Crystals that contain titanium: computed density of states near the Fermi level, mean nearest-neighbour distance and density

For 20 crystals that contain titanium, density of states near the Fermi level, mean nearest-neighbour distance and density were calculated with r2SCAN+SOC in the unnamed code. The table sums up what came out. Unlike the other columns, mean atomic mass follows from the chemical formula alone.

```
crystal	structure	DOS within 0.2 eV of the Fermi level (states/eV per atom)	mean nearest-neighbour distance (Å)	mean atomic mass (u)	density (g/cm³)
TiTaMo2	Heusler	1.18	2.760	105.18	10.79
TiW2N3	I4/mmm	0.45	2.099	76.26	12.38
TiMoC	P3m1	0.45	2.115	51.94	6.87
TiMo8	I4/mmm	0.49	2.710	90.61	9.62
TiTaVN3	P-6	0.24	2.008	53.63	8.58
Ti2Ta	Cmcm	1.17	2.775	92.23	8.72
TiCu2	Cmcm	0.51	2.561	58.32	7.42
TiN	rock salt	0.41	2.116	30.94	5.42
Ti3TaC4	Pm-3m	0.21	2.182	46.57	7.44
Ti2S	P6_3/mmc	0.69	2.467	42.60	4.41
Ti3MoSi2	Fmm2	0.73	2.552	49.29	5.44
HfTi4N4	I4/m	0.48	2.071	47.33	7.18
Ti2AlC	R-3m	0.33	2.302	33.68	4.02
TiAl2W5	P-4m2	0.42	2.554	127.63	13.74
Ti2GaMo	P4/mmm	0.61	2.723	65.35	6.90
Ti2TaC3	Immm	0.25	2.177	52.12	8.26
TiZnPt2	Heusler	0.63	2.686	125.85	14.01
TiAlWC	P-3m1	0.33	2.275	67.67	8.39
Ti2CN	Pnnm	0.39	2.129	30.44	5.13
ZrTiCN	R3m	0.30	2.212	41.28	6.12
```

- Of all the crystals listed, TiTaMo2 has the highest density of states near the Fermi level (1.18 states/eV per atom) and Ti3TaC4 the lowest (0.21 states/eV per atom).
- Sorting by density of states near the Fermi level mostly sorts by mean nearest-neighbour distance as well: crystals with a higher density of states near the Fermi level generally show a larger mean nearest-neighbour distance.
- HfTi4N4 goes against this: its density of states near the Fermi level is higher than that of ZrTiCN (0.48 states/eV per atom against 0.30 states/eV per atom), yet its mean nearest-neighbour distance is smaller (2.071 Å against 2.212 Å).